Here we turn to 17 crystals that contain nitrogen. Their volume per atom and density, as calculated with PET-OMAD-S in UPET, are listed in the table that follows. We should add that the mean atomic mass does not come from the calculations, since it is fixed by the chemical formula alone.

```json
[
  {"crystal": "Hf2TaC2N (P3m1)", "volume per atom (Å³)": 11.541, "density (g/cm³)": 13.812, "mean atomic mass (u)": 96},
  {"crystal": "Hf3CN2 (C2/m)", "volume per atom (Å³)": 11.659, "density (g/cm³)": 13.660, "mean atomic mass (u)": 96},
  {"crystal": "Zr3Hf5N8 (Cm)", "volume per atom (Å³)": 11.521, "density (g/cm³)": 11.514, "mean atomic mass (u)": 80},
  {"crystal": "Ba5NaCaLiN2 (Amm2)", "volume per atom (Å³)": 37.986, "density (g/cm³)": 3.430, "mean atomic mass (u)": 78},
  {"crystal": "ZrWN2 (R-3m)", "volume per atom (Å³)": 10.746, "density (g/cm³)": 11.709, "mean atomic mass (u)": 76},
  {"crystal": "Ta2VCN2 (Pm)", "volume per atom (Å³)": 10.697, "density (g/cm³)": 11.717, "mean atomic mass (u)": 75},
  {"crystal": "TaNb2CN2 (Immm)", "volume per atom (Å³)": 10.733, "density (g/cm³)": 10.489, "mean atomic mass (u)": 68},
  {"crystal": "InNi3N (Pm-3m)", "volume per atom (Å³)": 11.153, "density (g/cm³)": 9.080, "mean atomic mass (u)": 61},
  {"crystal": "Zr5HfN6 (C2/m)", "volume per atom (Å³)": 11.708, "density (g/cm³)": 8.494, "mean atomic mass (u)": 60},
  {"crystal": "Zr2TiN3 (Immm)", "volume per atom (Å³)": 11.016, "density (g/cm³)": 6.842, "mean atomic mass (u)": 45},
  {"crystal": "Zn2SiSnN4 (Pc)", "volume per atom (Å³)": 11.779, "density (g/cm³)": 5.878, "mean atomic mass (u)": 42},
  {"crystal": "CaGeBN (P4/nmm)", "volume per atom (Å³)": 13.767, "density (g/cm³)": 4.147, "mean atomic mass (u)": 34},
  {"crystal": "ScAl2InN4 (R3m)", "volume per atom (Å³)": 10.078, "density (g/cm³)": 5.556, "mean atomic mass (u)": 34},
  {"crystal": "Ti3VC2N2 (R-3m)", "volume per atom (Å³)": 9.277, "density (g/cm³)": 5.517, "mean atomic mass (u)": 31},
  {"crystal": "Al3GaP2N2 (P3m1)", "volume per atom (Å³)": 15.210, "density (g/cm³)": 3.284, "mean atomic mass (u)": 30},
  {"crystal": "Al2PN (R3m)", "volume per atom (Å³)": 14.952, "density (g/cm³)": 2.747, "mean atomic mass (u)": 25},
  {"crystal": "B2PN (R-3m)", "volume per atom (Å³)": 7.615, "density (g/cm³)": 3.631, "mean atomic mass (u)": 17}
]
```

In most cases, a crystal with a higher mean atomic mass also has a higher density, though this should be read as a tendency rather than a strict rule. The tendency does not hold for Ba5NaCaLiN2 and Zr2TiN3. With a higher mean atomic mass (78 u against 45 u), Ba5NaCaLiN2 still has a lower density (3.430 g/cm³ against 6.842 g/cm³). Here Ba5NaCaLiN2 is less dense than Zr2TiN3 in spite of its heavier atoms. The explanation is the volume per atom, 37.986 Å³ for Ba5NaCaLiN2 against 11.016 Å³ for Zr2TiN3, since density is the mean atomic mass divided by this volume. In the table, Hf2TaC2N has the highest density and Al2PN the lowest, with values of 13.812 g/cm³ and 2.747 g/cm³ respectively. Splitting the table into the 3 crystals that contain phosphorus and those that do not, we find mean values of the density of 3.221 g/cm³ and 8.703 g/cm³ respectively.

Calculations of this type leave open whether all the crystals listed can be made, and some of them have so far existed only on paper.